The table lists density of states near the Fermi level and net spin moment per atom for 11 crystals of two elements, calculated with optB88-vdW in SIESTA. Structures: relaxed with PBEsol prior to these calculations.

| crystal | DOS within 0.2 eV of the Fermi level (states/eV per atom) | net moment per atom (μB) |
|---|---|---|
| AlFe3 (Fm-3m) | 0.88 | 1.5 |
| Co3Pd (C2/m) | 1.00 | 1.3 |
| CoPd (Pmmn) | 1.11 | 1.0 |
| CoPd (Pmmm) | 0.94 | 1.0 |
| Co3Ru (R-3m) | 1.38 | 1.0 |
| CoRh2 (fluorite) | 1.92 | 1.0 |
| CoNi5 (C2/m) | 1.29 | 0.8 |
| FeB (Pnma) | 0.78 | 0.6 |
| CoRu2 (fluorite) | 1.54 | 0.5 |
| TaCo (WC type) | 1.42 | 0.4 |
| VPt3 (I4/mmm) | 0.89 | 0.1 |

For these crystals, net spin moment per atom and density of states near the Fermi level are not related in any evident way. AlFe3 has the largest net spin moment per atom in the table (1.5 μB), VPt3 the smallest (0.1 μB). Mean net spin moment per atom: 1.1 μB for the 3 crystals that contain palladium, 0.7 μB for the rest.